A table of maximum zone-centre phonon frequency without LO shift and shear modulus for crystals that contain tellurium

We calculated the maximum zone-centre phonon frequency without LO shift and shear modulus of 12 crystals that contain tellurium using PET-OMAD-S as implemented in UPET. The table below collects the values. The average atomic mass came from the formula alone, not from the calculations.

```
crystal       structure  max. phonon at Γ, no LO shift (cm⁻¹)  shear modulus (GPa)  mean atomic mass (u)
Mg2AlAuTe4        I-42m                                   300                 13.7                    98
BeTe        zinc blende                                   468                 38.4                    68
Zn2TeSe           P-4m2                                   195                 25.4                    84
ZnHg2Te3          I-4m2                                   172                 14.8                   142
Sn6Te2Se3S           Pm                                   170                 22.7                   103
Cd4TeSeS2          Cmmm                                   196                 29.6                    90
MgHgTe2           I-42d                                   246                  8.2                   120
Ca2MgTe3          P-3m1                                   250                 27.0                    81
Zn2TeS             P3m1                                   295                 26.1                    73
W2TeO9             Cmmm                                   952                103.6                    53
In2TeS             R-3m                                   144                 17.5                    97
Zn3Te2S           I-4m2                                   265                 26.8                    81
```

The highest shear modulus belonged to W2TeO9 (103.6 GPa), the lowest to MgHgTe2 (8.2 GPa). Broadly, the crystals with the higher mean atomic masses were those with the lower shear moduli. One exception was Cd4TeSeS2 compared with Zn2TeS. Its mean atomic mass was higher, at 90 u versus 73 u, but its shear modulus, at 29.6 GPa, was higher than the 26.1 GPa of Zn2TeS.